## Table of density and Poisson's ratio for crystals that contain sulfur

Listed below are 8 crystals that contain sulfur with their density and Poisson's ratio, as calculated with r2SCAN+rVV10 in the unnamed code. The mean atomic mass came from the formula alone and needed no calculation.

```
crystal      structure  density (g/cm³)  mean atomic mass (u)  Poisson's ratio
ZnHgSeS           P3m1             6.54                    94            0.362
Cd2SeS          P4/mmm             6.54                    84            0.295
PtSnS4           P-3m1             5.84                    74            0.237
Sn2SeS          Pmc2_1             5.57                    87            0.232
Ge2SeS          Pmc2_1             4.75                    64            0.205
MgZnCd2S2O2       Amm2             4.55                    51            0.408
Ga2SeS           P-3m1             4.51                    63            0.240
ZnCoS2           P-4m2             4.16                    47            0.240
```

The highest Poisson's ratio was calculated for MgZnCd2S2O2, at 0.408, and the lowest Poisson's ratio for Ge2SeS, at 0.205. Sorting the crystals by density left their values of Poisson's ratio without any clear pattern. Taken separately, the 3 crystals that contain zinc averaged 0.337 in Poisson's ratio, while the others averaged 0.242.